Results for films that contain aluminium: ionisation energy and minimum direct gap

The table lists the ionisation energy and minimum direct gap of 15 films that contain aluminium. All values were calculated with LDA in GPAW. Before these calculations, the structures were relaxed with PBEsol.

```
crystal	crystal structure	film	ionisation energy (eV)	minimum direct gap (eV)
Al5GaO9(0001)	–	13 Å, Ga at the surface	6.64	4.018
AlP(110)	zinc blende	7.7 Å	5.94	1.716
AlInP2(11-20)	R3m	6.0 Å	5.54	0.531
Al2InAsP2(11-20)	P3m1	6.0 Å	5.53	0.551
AlIn2P3(010)	Cc	6.1 Å	5.51	0.767
Al3SbAsP(010)	Cm	6.1 Å	5.47	0.346
AlAuTe2(11-20)	P3m1	4.4 Å	5.44	2.114
Al2InAs2P(100)	I-4m2	10.1 Å	5.32	1.096
AlGaInAs3(11-20)	P3m1	8.2 Å	5.30	1.204
AlGaAsN(11-20)	R3m	5.3 Å	5.05	0.525
AlInSbAs(11-20)	P3m1	10.8 Å	5.05	0.857
AlSb(110)	zinc blende	13.1 Å	5.04	1.185
Al5InO9(0001)	–	13 Å, In at the surface	4.83	2.026
Al2TeC(11-20)	R3m	5.4 Å	4.58	0.182
ScAlN2(010)	Pmmn	4.4 Å	4.19	1.432
```

At the top of the range in ionisation energy stands Al5GaO9(0001), with 6.64 eV. At the bottom stands ScAlN2(010), with 4.19 eV. No clear link between the ionisation energy and the minimum direct gap can be seen here.